For 12 point defects in crystals that contain titanium I calculated the defect formation energy, maximum shift of a host atom and outward shift of the neighbours with PET-OMAD-S in UPET 0.3.1. The results are in the table that follows.

```
crystal      crystal structure                                                                   defect  defect formation energy (eV)  max. shift of a host atom (Å)  mean outward shift of neighbours (Å)
Zr2HfTiO8                I-42m                                      Ti-on-Zr antisite, cell of 24 atoms                         1.379                           0.23                                -0.176
TiZnTe4                   P2/m                                             Zn vacancy, cell of 23 atoms                         0.903                           0.24                                -0.147
TiPdSi2                 Pmn2_1                                             Ti vacancy, cell of 31 atoms                         1.923                           0.40                                -0.096
TiPd2WSi4               P4/mmm                                              W vacancy, cell of 31 atoms                         1.056                           0.10                                -0.069
Ti2Al3Co3                P-4m2                     Ti vacancy (next to 8 Al and 4 Co), cell of 31 atoms                         1.544                           0.22                                -0.058
Ti2AlN                    Cmcm  Al vacancy, −0.5% biaxial strain in the (10-10) plane, cell of 31 atoms                         2.765                           0.05                                -0.008
TiTa2NbAl12               Pmmm                        Ta-on-Al antisite (site 2 of 6), cell of 32 atoms                         0.913                           0.08                                 0.023
Ti2C                     Fd-3m                                              C vacancy, cell of 23 atoms                         3.051                           0.05                                 0.041
Ti3NbCN3                   R3m                               Ti vacancy (site 3 of 3), cell of 31 atoms                         4.023                           0.09                                 0.075
ZrHf3Ti2N6                C2/m                                             Ti vacancy, cell of 23 atoms                         3.056                           0.11                                 0.089
HfTiCN                  P4/mmm      Ti vacancy, −1% biaxial strain in the (001) plane, cell of 31 atoms                         5.819                           0.13                                 0.094
TiSiC2                  P6_3mc                                             Si vacancy, cell of 31 atoms                         4.862                           1.85                                 0.615
```

I find the largest outward shift of the neighbours for the Si vacancy in TiSiC2, 0.615 Å, and the smallest outward shift of the neighbours for the Ti-on-Zr antisite in Zr2HfTiO8, -0.176 Å. The data show a positive link between outward shift of the neighbours and defect formation energy, although some crystals may not follow it. One exception is the Ta-on-Al antisite in TiTa2NbAl12: its outward shift of the neighbours is larger than that of the Ti vacancy in TiPdSi2 (0.023 Å against -0.096 Å), yet its defect formation energy is lower (0.913 eV against 1.923 eV). Taking only the 4 crystals that contain carbon, I get a mean outward shift of the neighbours of 0.206 Å, compared with -0.055 Å for all other entries. Defect energies are given for neutral defects, with atoms exchanged with the pure elements.